Below are calculated lattice parameter c and density for 6 crystals of space group P-6m2 that contain selenium. The values come from PBE+D3 calculations run in VASP.

```json
[
  {"crystal": "Al2SeS", "c (Å)": 16.21, "density (g/cm³)": 2.913},
  {"crystal": "Ga2SeS", "c (Å)": 15.83, "density (g/cm³)": 4.419},
  {"crystal": "GaSe", "c (Å)": 16.02, "density (g/cm³)": 4.932},
  {"crystal": "In2SeS", "c (Å)": 16.58, "density (g/cm³)": 4.971},
  {"crystal": "Ga2TeSe", "c (Å)": 16.36, "density (g/cm³)": 5.148},
  {"crystal": "InSe", "c (Å)": 16.76, "density (g/cm³)": 5.366}
]
```

InSe has the largest lattice parameter c in the table (16.76 Å), and Ga2SeS has the smallest lattice parameter c (15.83 Å). Across the table, density and lattice parameter c largely rise together. Ga2SeS has a higher density than Al2SeS, 4.419 g/cm³ against 2.913 g/cm³, but a smaller lattice parameter c, 15.83 Å against 16.21 Å. This runs against the trend.